**Results for crystals that contain indium: shear modulus, longitudinal speed of sound, minimum optical phonon frequency and bulk modulus**

We start with 7 crystals that contain indium. Their shear modulus, longitudinal speed of sound, minimum optical phonon frequency and bulk modulus were calculated with PBEsol in VASP 6.6.1, and the table shows the results.

| crystal | structure | shear modulus (GPa) | longitudinal speed of sound (km/s) | min. optical phonon at Γ (cm⁻¹) | bulk modulus (GPa) |
|---|---|---|---|---|---|
| In3Cu5O4 | C2 | 6.3 | 2.558 | 23.9 | 32.3 |
| Al2GaInP4 | P-42m | 42.8 | 6.277 | 75.8 | 80.7 |
| Ga2InN3 | P3m1 | 79.7 | 6.464 | 83.9 | 163.4 |
| Zn2InPN4 | I-4 | 84.2 | 6.918 | 148.8 | 175.4 |
| LuSc2InN4 | P2/m | 132.6 | 7.042 | 108.6 | 195.9 |
| AlInO3 | R-3 | 91.2 | 7.323 | 143.2 | 198.6 |
| Sc3AlInN5 | Cm | 141.1 | 8.716 | 46.6 | 212.6 |

Ranking the crystals by longitudinal speed of sound gives precisely the ranking by bulk modulus, with no crystal out of place. The longitudinal speed of sound ranges from 2.558 km/s for In3Cu5O4 up to 8.716 km/s for Sc3AlInN5. Whether all of these crystals can be made is not something these calculations can answer. Some of them exist only on paper.